### Calculated band gaps for crystals of space group I4/mmm

For 13 crystals of space group I4/mmm, band gaps were calculated with GLLB-SC in GPAW 26.7.0 and are given in the table. Before these calculations, the structures had been relaxed with r2SCAN. Unlike the other columns, the mean atomic mass followed directly from the formula.

| crystal | band gap (eV) | mean atomic mass (u) |
|---|---|---|
| Ba2HfS4 | 2.11 | 83.1 |
| K2HgO2 | 4.67 | 62.2 |
| BaO2 | 5.51 | 56.4 |
| Ba2GeO4 | 4.70 | 58.8 |
| SrC2 | 3.75 | 37.2 |
| CaO2 | 5.37 | 24.0 |
| Sr2TiO4 | 4.10 | 41.0 |
| KAgO | 3.67 | 54.3 |
| SrO2 | 5.57 | 39.9 |
| SrSe2 | 1.65 | 81.9 |
| Bi2Cl5F | 2.68 | 76.8 |
| RbAgO | 3.63 | 69.8 |
| SiO2 | 10.20 | 20.0 |

In band gap, the table spanned 1.65 eV (SrSe2) to 10.20 eV (SiO2). A tendency showed between band gap and mean atomic mass: as one rose, the other mostly fell. The comparison of BaO2 with SrC2 ran the other way. With 5.51 eV against 3.75 eV, BaO2 had the larger band gap, yet its mean atomic mass of 56.4 u was higher than the 37.2 u of SrC2.